This table contains calculated values of formation energy and net spin moment per atom for 15 crystals that contain cobalt. The calculations used PBEsol and were carried out in Quantum ESPRESSO 7.5. The mean atomic mass is not a calculated result. It follows directly from the chemical formula.

```
crystal,structure,mean atomic mass (u),formation energy (eV/atom),net moment per atom (μB)
Ca6Ti2CoNiO12,R32,29.36,-2.6708,0.23
Fe8Co3Ni,Pm-3m,56.85,0.5290,2.27
Fe2Co2Ni,I4mm,57.65,0.0629,1.86
Mn2CoNi5,Pmmm,57.78,-0.0480,1.19
FeCo5,Cm,58.42,0.0268,1.74
La2HfCoO6,P4/mmm,61.12,-2.9044,0.04
Ti4CoNiRh2,P4/mmm,64.36,-0.5400,0.14
CoGe,R-3m,65.78,-0.0563,0.08
CoNi2Cu2Rh,Pmm2,67.72,0.0962,0.62
Co4Rh,I4/m,67.73,0.0551,1.53
Fe2CoPd,P3m1,69.26,0.1289,1.84
Mn2CoRhGe2,P-6m2,69.50,-0.2474,1.06
FeCo6Pt,Fm-3m,75.57,-0.0001,1.62
MnCoNi3Pd3,P-4m2,76.15,-0.0063,1.08
CoPtW6,Pm-3,169.63,0.0844,0.21
```

Crystals with a larger net spin moment per atom mostly have a higher formation energy as well. Compare Mn2CoNi5 (net spin moment per atom 1.19 μB, formation energy −0.0480 eV/atom) with CoPtW6 (net spin moment per atom 0.21 μB, formation energy 0.0844 eV/atom). Here the crystal with the larger net spin moment per atom has the lower formation energy. The largest value of formation energy is found for Fe8Co3Ni, the smallest for La2HfCoO6. The two values are 0.5290 eV/atom and −2.9044 eV/atom. Whether each of these crystals can actually be made is not determined by such calculations. Some are known only on paper.